Densities of states near the Fermi level across crystals of space group P4/mmm

We calculated the densities of states near the Fermi level for 10 crystals of space group P4/mmm, using MS2 in VASP 6.6.1, and collected the results in the table that follows. Before any of this, the structures had been relaxed with a different method, r2SCAN. Keep in mind that the mean atomic mass is fixed by the formula and isn't calculated.

\begin{tabular}{lrr}
\hline
crystal & DOS within 0.2 eV of the Fermi level (states/eV per atom) & mean atomic mass (u) \\
\hline
BaPd2Bi2 & 0.454 & 153.63 \\
ZrMoC2 & 0.417 & 52.80 \\
NaLaNb2O6 & 0.283 & 44.37 \\
BaSrNb2O6 & 0.258 & 50.68 \\
BaPd2P2 & 0.236 & 82.42 \\
Ag6AuPd & 0.231 & 118.83 \\
Cs2AuPBr6 & 0.130 & 97.32 \\
Cs2HgPBr6 & 0.116 & 97.68 \\
Ca2ScVO6 & 0.083 & 27.20 \\
Ba2TaAsO6 & 0.051 & 62.65 \\
\hline
\end{tabular}

BaPd2Bi2 comes out with the highest density of states near the Fermi level in the table, 0.454 states/eV per atom, while Ba2TaAsO6 has the lowest, 0.051 states/eV per atom. Sorting by density of states near the Fermi level leaves the mean atomic masses scattered, so for this set there is no clear link between them. The mean density of states near the Fermi level is 0.307 states/eV per atom for the 3 crystals that contain palladium and 0.191 states/eV per atom for all the rest.